**Crystals of three elements compared by mean nearest-neighbour distance, Fermi velocity and density of states near the Fermi level**

The values below are calculated with r2SCAN in VASP 6.6.1 and cover the mean nearest-neighbour distance, Fermi velocity and density of states near the Fermi level of 7 crystals of three elements. Only the mean atomic mass derives from the formula itself, not from the calculations.

```
crystal,mean atomic mass (u),mean nearest-neighbour distance (Å),mean Fermi velocity (×10⁵ m/s),DOS within 0.2 eV of the Fermi level (states/eV per atom)
LiVO2 (R-3m),22.47,2.02,2.9,0.5
Li2CdAg (F-43m),58.54,2.83,9.7,0.4
HfMoC2 (P-4m2),74.62,2.06,4.2,0.5
WMoC2 (Pmm2),75.95,2.20,5.0,0.2
ZnInGe (half-Heusler),84.28,2.79,9.5,0.5
ZrTaC (P3m1),94.73,2.23,3.0,0.9
GaTlAs2 (P4/mmm),105.99,2.79,9.1,0.3
```

With 2.83 Å, Li2CdAg tops the table in mean nearest-neighbour distance, and LiVO2 comes last with 2.02 Å. The mean nearest-neighbour distance and the Fermi velocity follow a common tendency, with a larger mean nearest-neighbour distance generally going with a higher Fermi velocity. The tendency does not hold for ZrTaC and HfMoC2. With a mean nearest-neighbour distance of 2.23 Å, ZrTaC exceeds HfMoC2 (2.06 Å) in this respect, but its Fermi velocity of 3.0 ×10⁵ m/s is lower than that of HfMoC2, which is 4.2 ×10⁵ m/s.